Crystals of space group P4/mmm: c-axis product of resistivity and mean free path and elastic constant C44

Consider 15 crystals of space group P4/mmm. For each of them, c-axis product of resistivity and mean free path and elastic constant C44 were calculated with PBEsol, using VASP 6.6.1, and the results are collected in the table.

```
crystal,c-axis product of resistivity and mean free path (×10⁻¹⁶ Ω m²),C44 (GPa)
NaBi,36.17,12.71
Nb3AlRu2,25.79,82.00
ZrTiC2,24.68,161.20
Ta3Ru2W,22.16,97.75
Al2RhIr,20.33,129.60
InMo3,19.91,104.77
NiRuSi4,19.22,72.06
BaPd2Bi2,18.07,18.87
AgMo3,14.94,102.97
AlRh2W,14.68,178.85
AuPd,12.04,74.79
In2Pd,9.60,16.68
InCuAg2,9.38,42.88
Rh2WMo,8.80,206.24
Cu5Ag,7.63,82.94
```

Comparing elastic constant C44 with c-axis product of resistivity and mean free path row by row, no consistent pattern appears.